UPET was used with PET-MAD-S 1.6 for all entries. The table holds mean nearest-neighbour distance and density. It covers 15 crystals of three elements.

| crystal | mean nearest-neighbour distance (Å) | density (g/cm³) |
|---|---|---|
| In3Ag5Sb4 (Pmm2) | 2.981 | 8.040 |
| Y3ScCu4 (Im-3m) | 2.954 | 5.917 |
| Cd2TeSe (P-3m1) | 2.927 | 7.028 |
| Au2Ge2Te5 (P3m1) | 2.851 | 8.422 |
| SrPtSi (P2_13) | 2.622 | 7.464 |
| TaBiSe4 (Cmmm) | 2.614 | 6.963 |
| Ga5Sb4As (Cm) | 2.593 | 5.461 |
| Zr3HfSi8 (Cm) | 2.564 | 5.652 |
| Al3SbAs2 (Cm) | 2.499 | 3.904 |
| Al5GaAs6 (P3m1) | 2.458 | 3.948 |
| Sr3WO6 (Fm-3m) | 2.173 | 5.888 |
| K2Hf2O5 (Pnna) | 2.155 | 6.336 |
| Pd2PbO3 (Cmmm) | 2.142 | 8.806 |
| HfTa3C4 (P-43m) | 2.097 | 11.091 |
| WMoB8 (Pmmm) | 1.871 | 7.224 |

There is no clear trend between the density and the mean nearest-neighbour distance. High and low values are mixed. Among these crystals, In3Ag5Sb4 has the largest mean nearest-neighbour distance. WMoB8 has the smallest one.